## Table of minimum direct gaps for a set of crystals of space group I4/mcm

Using VASP with HSE06, we computed the minimum direct gaps for a set of 15 crystals of space group I4/mcm, listed in the table that follows. The crystal structures were relaxed beforehand with r2SCAN. One column, the mean atomic mass, is simply worked out from the formula rather than calculated.

```
crystal	minimum direct gap (eV)	mean atomic mass (u)
CaTiO3	3.8	27
SrTiO3	3.4	37
AlGaS2	0.9	40
AlGaSe2	0.7	64
HfCdO3	2.6	68
InS	0.7	73
AlGaTe2	0.8	88
Cs3MgBr5	5.1	91
InTlS2	1.5	96
Cs3ZnBr5	5.0	96
GaTlSe2	1.1	108
GaInTe2	0.2	110
TlAgI2	2.2	142
TlSe	1.3	142
InTlTe2	1.2	144
```

We see no clear connection between the minimum direct gap and the mean atomic mass across these crystals. At the top of the range, the minimum direct gap of Cs3MgBr5 is largest, at 5.1 eV. At the bottom sits GaInTe2, with 0.2 eV. Splitting the table helps here: crystals that contain gallium (5 of them) average 0.7 eV in minimum direct gap, the remaining ones 2.7 eV.